### Crystals of four elements: calculated density, band gap, volume per atom and formation energy

This table holds calculated values, not measured ones: the density, band gap, volume per atom and formation energy of 12 crystals of four elements, obtained with HSE06 in the unnamed plane-wave code.

<table>
<tr><th>crystal</th><th>density (g/cm³)</th><th>band gap (eV)</th><th>volume per atom (Å³)</th><th>formation energy (eV/atom)</th></tr>
<tr><td>Hf3TaSiC (Aem2)</td><td>13.065</td><td>0.00</td><td>16.0</td><td>−0.440</td></tr>
<tr><td>Mg2SiGeAs4 (I-4)</td><td>3.873</td><td>1.85</td><td>24.1</td><td>−0.379</td></tr>
<tr><td>AlGaIn2N4 (R3m)</td><td>6.051</td><td>1.63</td><td>13.1</td><td>−0.365</td></tr>
<tr><td>Ca2TiPtO6 (I4/m)</td><td>6.152</td><td>2.58</td><td>11.3</td><td>−2.406</td></tr>
<tr><td>CdAu2GeTe4 (I-42m)</td><td>7.156</td><td>0.00</td><td>31.6</td><td>−0.199</td></tr>
<tr><td>TaNbMo2As8 (Pm)</td><td>8.578</td><td>0.00</td><td>17.2</td><td>−0.472</td></tr>
<tr><td>Cu2ZnSnS4 (I-42m)</td><td>4.517</td><td>1.26</td><td>20.2</td><td>−0.590</td></tr>
<tr><td>ZnCu2GeTe4 (I-4)</td><td>5.847</td><td>0.69</td><td>27.5</td><td>−0.309</td></tr>
<tr><td>MgCdPb2P4 (I-4)</td><td>5.270</td><td>0.66</td><td>26.6</td><td>−0.068</td></tr>
<tr><td>VW3CN3 (P3m1)</td><td>14.008</td><td>0.00</td><td>9.7</td><td>−0.343</td></tr>
<tr><td>Sc2Ga4FeGe2 (I4/mmm)</td><td>6.170</td><td>0.00</td><td>17.0</td><td>−0.352</td></tr>
<tr><td>GdY3Sc4O12 (Pm)</td><td>5.384</td><td>6.30</td><td>12.3</td><td>−3.707</td></tr>
</table>

Crystals with a larger band gap mostly have a lower density. The tendency does not hold for Ca2TiPtO6 and MgCdPb2P4. The band gap of Ca2TiPtO6 is 2.58 eV and that of MgCdPb2P4 is 0.66 eV, but the density of Ca2TiPtO6, 6.152 g/cm³, is higher than the 5.270 g/cm³ of MgCdPb2P4. Of all the crystals here, VW3CN3 has the highest density (14.008 g/cm³), while Mg2SiGeAs4 has the lowest (3.873 g/cm³).